For 6 crystals of space group Pmma that contain silicon, the table gives the density, volume per atom and lattice parameter c. These are calculated values, obtained with PBEsol in SIESTA 5.4.2. Unlike the other columns, the mean atomic mass is taken from the formula rather than calculated.

| crystal | mean atomic mass (u) | density (g/cm³) | volume per atom (Å³) | c (Å) |
|---|---|---|---|---|
| Si3Sn | 50.74 | 3.6 | 23.28 | 5.737 |
| HfNi2Si | 80.99 | 10.2 | 13.21 | 5.988 |
| SiGe | 50.36 | 3.9 | 21.66 | 5.569 |
| SiSn | 73.40 | 4.5 | 27.09 | 6.058 |
| Hf2SiGe | 114.42 | 9.5 | 19.90 | 6.449 |
| SiC | 20.05 | 3.1 | 10.70 | 4.770 |

The lattice parameter c is largest for Hf2SiGe, with 6.449 Å, and smallest for SiC, with 4.770 Å. There is a tendency for the mean atomic mass and the lattice parameter c to rise together, so a higher mean atomic mass usually comes with a larger lattice parameter c. The trend does not hold for HfNi2Si and SiSn. With 80.99 u against 73.40 u, HfNi2Si has the higher mean atomic mass, and still its lattice parameter c, at 5.988 Å, is smaller than that of SiSn, at 6.058 Å.